Films with (110) faces that contain carbon: surface energy and mean nearest-neighbour distance

Calculations with PET-OMat-S in UPET were carried out for 11 films with (110) faces that contain carbon, and the resulting surface energy and mean nearest-neighbour distance are tabulated below.

```
crystal        crystal structure    film  surface energy (J/m²)  mean nearest-neighbour distance (Å)
CaGa2C2(110)                P2/m   5.1 Å                    0.2                                 2.06
NaC(110)                I4_1/acd  12.0 Å                    0.4                                 1.91
GdC2(110)                 I4/mmm  13.0 Å                    0.5                                 1.70
LaC2(110)                 I4/mmm   5.6 Å                    0.5                                 1.74
TaNbC2(110)               P4/mmm  11.1 Å                    1.2                                 2.18
Si3GeC2(110)              C222_1   9.1 Å                    1.3                                 2.02
ZrHf2CN2(110)               I4mm   6.8 Å                    1.3                                 2.25
Zr2CN(110)                P4/mmm   7.0 Å                    1.4                                 2.28
ZrTaC2(110)               P4/mmm   6.9 Å                    1.4                                 2.24
Ta2NbC3(110)              I4/mmm   4.5 Å                    1.4                                 2.17
HfC(110)               rock salt   8.1 Å                    3.4                                 2.23
```

A tendency is seen for the mean nearest-neighbour distance to be larger in crystals whose surface energy is higher. This does not hold for GdC2(110) and CaGa2C2(110). The surface energy of GdC2(110) is higher, 0.5 J/m² against 0.2 J/m², while its mean nearest-neighbour distance is smaller, 1.70 Å against 2.06 Å. Ta2NbC3(110) and ZrHf2CN2(110) also run counter to the tendency, since for Ta2NbC3(110) a higher surface energy (1.4 J/m² vs. 1.3 J/m² for ZrHf2CN2(110)) is accompanied by a smaller mean nearest-neighbour distance (2.17 Å vs. 2.25 Å for ZrHf2CN2(110)).